### Elastic constant C13, band gap and volume per atom for crystals of space group P4/mmm

The table lists 8 crystals of space group P4/mmm with their elastic constant C13, band gap and volume per atom, calculated with SCAN in VASP.

| crystal | C13 (GPa) | band gap (eV) | volume per atom (Å³) |
|---|---|---|---|
| SnPb3Te3Se | 7.9 | 0.000 | 32.37 |
| Ba2ZrPbO6 | 79.2 | 0.761 | 15.24 |
| YAlN2 | 104.9 | 0.845 | 12.05 |
| SrZrAl2O6 | 120.1 | 2.126 | 9.97 |
| ZrAl2PbO6 | 129.8 | 2.159 | 10.07 |
| CaZrAl2O6 | 118.8 | 2.161 | 9.68 |
| MgZrAl2O6 | 122.3 | 2.341 | 9.44 |
| Ba2ZrSnO6 | 90.7 | 2.962 | 14.47 |

As a rule, the elastic constant C13 falls as the volume per atom rises in this table. An exception is ZrAl2PbO6: its volume per atom is larger than that of CaZrAl2O6 (10.07 Å³ against 9.68 Å³), yet its elastic constant C13 is higher (129.8 GPa against 118.8 GPa). The elastic constant C13 of ZrAl2PbO6, 129.8 GPa, is the highest elastic constant C13 in the table. At the other end stands SnPb3Te3Se with 7.9 GPa.